Films that contain arsenic: work function and density of states near the Fermi level

The following table collects work function and density of states near the Fermi level for 9 films that contain arsenic. These are calculated values, obtained with LDA using VASP.

```
crystal            crystal structure                    film  work function (eV)  DOS within 0.2 eV of the Fermi level (states/eV per atom)
AlCoNiAs(010)                 Pmc2_1                  17.1 Å               4.757                                                       0.43
Ta10Bi2As3P5(010)                  –  8 Å, Bi at the surface               4.639                                                       0.44
NbAs2(100)                      C2/m                   8.1 Å               4.825                                                       0.47
Ta10Sb2As3P5(010)                  –  8 Å, Sb at the surface               4.888                                                       0.60
Mo3AsP2(10-10)                     –  8 Å, As at the surface               4.911                                                       0.61
TaNbAsP(100)                    Imm2                   8.3 Å               4.878                                                       0.67
NiSiAs(110)             half-Heusler                   3.9 Å               5.021                                                       0.68
MoSiAs(001)                        –  8 Å, As at the surface               4.927                                                       0.70
CrCoAs(100)                   P4/nmm                   7.0 Å               4.835                                                       0.95
```

Crystals with a higher density of states near the Fermi level tend to have a larger work function as well. We should not read too much into this tendency. For CrCoAs(100) the density of states near the Fermi level is 0.95 states/eV per atom and for Mo3AsP2(10-10) it is 0.61 states/eV per atom, so CrCoAs(100) has the higher density of states near the Fermi level. Its work function, however, is smaller, at 4.835 eV against 4.911 eV. Of all the crystals listed, CrCoAs(100) has the highest density of states near the Fermi level, at 0.95 states/eV per atom. The lowest density of states near the Fermi level belongs to AlCoNiAs(010), at 0.43 states/eV per atom.